**The minimum direct gap and density of crystals that contain gallium as calculated**

For 14 crystals that contain gallium, the following table gives the minimum direct gap and density. These values come from calculations with LDA, carried out in SIESTA.

| crystal | structure | minimum direct gap (eV) | density (g/cm³) |
|---|---|---|---|
| Ga3InTe4 | P3m1 | 0.17 | 5.691 |
| Ga2In2TeSe3 | Cm | 0.18 | 5.644 |
| GaIn3TeSe3 | Cm | 0.19 | 5.640 |
| AlGa6SbAs6 | Cm | 0.34 | 5.177 |
| GaCuTe2 | I-42d | 0.42 | 6.046 |
| AlGa2Sb3 | Imm2 | 0.51 | 5.185 |
| AlGaCu2Se4 | I-4 | 0.64 | 5.228 |
| GaTe | C2/m | 0.72 | 5.667 |
| Al2Ga5InSe8 | P3m1 | 0.82 | 4.952 |
| Ga2InN3 | I-4m2 | 0.90 | 6.591 |
| GaS | R3m | 1.65 | 4.093 |
| Sc2GaInN4 | P2/m | 1.80 | 6.282 |
| GaB3P2N2 | Imm2 | 1.85 | 2.895 |
| Sc2Ga2InN5 | R3m | 2.10 | 6.525 |

Comparing the minimum direct gap with the density across the table, we find no consistent pattern connecting them. Averaged over the 7 crystals that contain indium, the density comes to 5.904 g/cm³. The remaining crystals give a mean of 4.899 g/cm³. Of all the crystals in the table, Ga2InN3 has the highest density, at 6.591 g/cm³, whereas GaB3P2N2 has the lowest density, at 2.895 g/cm³.